Calculated distance to the site's neighbours, substitution energy and gap between filled and empty levels of cadmium-doped crystals that contain sulfur

For 14 cadmium-doped crystals that contain sulfur, the distance to the site's neighbours, substitution energy and gap between filled and empty levels listed here were obtained from calculations with PBEsol, carried out in VASP 6.6.1.

```
crystal     crystal structure                      defect  mean distance to neighbours (Å)  substitution energy (eV)  gap between filled and empty levels (eV)
Cu2HgSnS4               I-42m  Cd-doped, cell of 32 atoms                            2.529                      -0.8                                     0.000
Hg2TeS                   P3m1  Cd-doped, cell of 36 atoms                            2.704                      -0.6                                     0.000
Ni3Pb2S2                 R-3m  Cd-doped, cell of 28 atoms                            2.804                       0.0                                     0.000
MgZn3Se2S2               P3m1  Cd-doped, cell of 32 atoms                            2.579                       0.4                                     1.331
Zn6SeS5                  P3m1  Cd-doped, cell of 36 atoms                            2.521                       0.4                                     1.532
ZnGa2S4                   I-4  Cd-doped, cell of 35 atoms                            2.504                       0.4                                     2.316
Zn3SeS2                  Imm2  Cd-doped, cell of 30 atoms                            2.538                       0.5                                     1.578
ZnS                    P6_3mc  Cd-doped, cell of 32 atoms                            2.473                       0.6                                     2.000
TlBiSeS                   R3m  Cd-doped, cell of 28 atoms                            2.871                       0.8                                     0.000
AlCuTeS            I2_12_12_1  Cd-doped, cell of 32 atoms                            2.636                       0.9                                     0.000
Mg3TeSeS                 P3m1  Cd-doped, cell of 24 atoms                            2.617                       1.4                                     1.223
Mg2SeS                    R3m  Cd-doped, cell of 28 atoms                            2.574                       1.5                                     2.446
Lu2MgS4                spinel  Cd-doped, cell of 28 atoms                            2.517                       1.6                                     1.610
AlAgS2                   P3m1  Cd-doped, cell of 36 atoms                            2.575                       2.6                                     0.000
```

Taken as a whole, the table shows a smaller gap between filled and empty levels for crystals whose distance to the site's neighbours is larger. The tendency does not hold for Cd-doped MgZn3Se2S2 and Cd-doped Cu2HgSnS4. With a distance to the site's neighbours of 2.579 Å, Cd-doped MgZn3Se2S2 lies above Cd-doped Cu2HgSnS4 at 2.529 Å, yet the gap between filled and empty levels of Cd-doped MgZn3Se2S2 is larger, with 1.331 eV against 0.000 eV. Taking separately the 5 crystals that contain zinc, one obtains a mean gap between filled and empty levels of 1.751 eV. The remaining crystals give 0.587 eV. The energies given here are for neutral defects and assume exchange of atoms with the pure elements.